The formation energies of crystals that contain vanadium

Using VASP at the PBEsol level, we have calculated the formation energies of 9 crystals that contain vanadium, and the table below sets them side by side. Only the mean atomic mass stands apart from the calculated values, because it is determined by the formula.

```
crystal           formation energy (eV/atom)  mean atomic mass (u)
VMn3In2B4 (Cm)                         −0.28                    49
TaNb2VSe10 (Pm)                        −0.34                    86
Sr5V5Si6 (Cm)                          −0.06                    54
TaNb2VO10 (P4mm)                       −2.53                    41
NbVTe4 (Cmmm)                          −0.23                   109
VIr3 (I4/mmm)                          −0.41                   157
VPt4 (I4/m)                            −0.38                   166
VCrRu2N4 (P3m1)                        −0.24                    45
VRuSi (P31m)                           −0.50                    60
```

The formation energy is highest for Sr5V5Si6, where it reaches −0.06 eV/atom, and lowest for TaNb2VO10, where it comes to −2.53 eV/atom. Comparing the mean atomic mass with the formation energy, we find no clear pattern connecting the two for these crystals.